The values of Debye temperature, elastic constant C33, density and longitudinal speed of sound in this table are calculated, not measured. They come from MACE-MPA-0 runs in MACE for 13 crystals of space group P3m1.

```
crystal,elastic Debye temperature (K),C33 (GPa),density (g/cm³),longitudinal speed of sound (km/s)
NbAlMo,363.9,259,7.332,6.00
Rb2KTa3O9,334.3,220,7.345,4.65
Al5GaP3N3,551.2,236,3.098,7.75
Zn4TeS3,274.0,117,4.517,4.45
ZrTaCN,554.1,518,10.554,6.78
Ta3NbN4,258.3,283,11.307,4.93
AlCuRh,369.7,265,7.848,5.18
Co3Ag2Ru,338.3,243,9.889,4.85
Mg4SiSnO8,367.1,272,3.755,5.82
GaBSbP,358.2,150,4.861,5.20
LiCrAsCl,276.7,72,3.846,4.12
LaCeO3,267.8,134,6.832,4.53
CdCu5O6,230.0,152,5.893,4.79
```

The elastic constant C33 is highest for ZrTaCN, with 518 GPa. It is lowest for LiCrAsCl, with 72 GPa. Sorting by elastic constant C33 roughly sorts by longitudinal speed of sound in the same direction. The match is not exact. Ta3NbN4 has a higher elastic constant C33 than Al5GaP3N3, at 283 GPa against 236 GPa. Yet its longitudinal speed of sound is lower, at 4.93 km/s against 7.75 km/s. The 3 crystals that contain nitrogen have a mean elastic constant C33 of 346 GPa. The others have a mean of 188 GPa.